We start from a table of 10 crystals of space group Cmc2_1 that contain sulfur. The columns give the volume per atom and lattice parameter c, which were obtained from PBEsol calculations run in the unnamed code.

| crystal | volume per atom (Å³) | c (Å) |
|---|---|---|
| CuPtAsS2 | 17.1 | 5.8312 |
| Cu2SiS3 | 17.1 | 6.0070 |
| MgZn2S3 | 20.3 | 6.2631 |
| MnS | 19.3 | 6.3187 |
| Mg2ZnSe2S | 23.6 | 6.5310 |
| MgZn2Se2S | 22.5 | 6.5373 |
| MgCd2S3 | 24.0 | 6.6273 |
| Ag2SnSeS2 | 24.7 | 6.8084 |
| CdHg2SeS2 | 26.2 | 6.8670 |
| K2S3 | 26.1 | 7.2851 |

Now compare lattice parameter c with volume per atom. On the whole, the crystals with a larger lattice parameter c are also the ones whose volume per atom is larger. A departure from this is found for MnS and MgZn2S3. Although the lattice parameter c of MnS is larger (6.3187 Å versus 6.2631 Å), its volume per atom is smaller (19.3 Å³ versus 20.3 Å³). The largest lattice parameter c in the table belongs to K2S3 (7.2851 Å). The smallest belongs to CuPtAsS2 (5.8312 Å).